Calculated volume per atom, minimum optical phonon frequency and density of crystals of space group Cm that contain nitrogen

The following table summarizes the volume per atom, minimum optical phonon frequency and density calculated for 10 crystals of space group Cm that contain nitrogen, where every calculation used PET-MAD-S 1.6 in UPET 0.3.1.

```
crystal    volume per atom (Å³)  min. optical phonon at Γ (cm⁻¹)  density (g/cm³)
YAl3Ga2N6                11.857                            100.9             4.59
YSc2AlN4                 11.434                            129.9             4.75
Al3In2BN6                11.159                           −309.1             5.03
Y3Sc2AlN6                12.624                            111.8             5.13
YSc2GaN4                 11.698                             93.2             5.40
InBSbN                   19.848                             22.2             5.47
ScAlIn4N6                14.437                             90.2             5.90
GaIn2B3N6                 9.555                             95.1             6.02
YGaIn4N6                 15.227                             97.3             6.38
TaNbCN                   11.189                            171.0            11.13
```

Within this table, the volume per atom and the minimum optical phonon frequency show no clear relation to each other. Averaged over the 3 crystals that contain boron, the minimum optical phonon frequency is −63.9 cm⁻¹, compared with 113.5 cm⁻¹ for the others. The minimum optical phonon frequency ranges from −309.1 cm⁻¹ for Al3In2BN6 to 171.0 cm⁻¹ for TaNbCN. Following common practice, imaginary phonon frequencies appear in the table with a negative sign. A structure with such a mode is not stable in the form in which it was computed. Some of these crystals exist only on paper, and calculations of this kind cannot show whether all of them can be made.